This section collects the density, mean nearest-neighbour distance and band gap of 9 crystals that contain indium. Every value was obtained from rSCAN calculations carried out in VASP.

| crystal | structure | density (g/cm³) | mean nearest-neighbour distance (Å) | band gap (eV) |
|---|---|---|---|---|
| Al3In | Cu3Au type | 4.4 | 2.968 | 0.000 |
| YSc6InN8 | C2/m | 5.1 | 2.244 | 0.778 |
| ScAl2InN4 | P2/m | 5.5 | 2.109 | 2.249 |
| InAlN2 | Pmn2_1 | 5.6 | 1.943 | 1.514 |
| ScAlGaInO6 | R3 | 5.6 | 1.946 | 3.864 |
| InAgSe2 | I-42d | 5.6 | 2.620 | 0.351 |
| GaIn2 | P-62m | 7.0 | 3.027 | 0.000 |
| In2NiSn | P3m1 | 7.6 | 2.750 | 0.000 |
| In2Au | CdI2 type | 10.0 | 2.833 | 0.000 |

At 3.027 Å, the mean nearest-neighbour distance of GaIn2 is largest among these crystals, and at 1.943 Å, that of InAlN2 is smallest. In these crystals, a larger band gap generally goes along with a smaller mean nearest-neighbour distance. The trend does not hold for every pair. For ScAl2InN4 the band gap is 2.249 eV, larger than the 1.514 eV of InAlN2, but the mean nearest-neighbour distance of ScAl2InN4 is 2.109 Å, which is larger than the 1.943 Å found for InAlN2.

It should be kept in mind that such calculations say nothing about whether each of these crystals can be made. Some are known only on paper.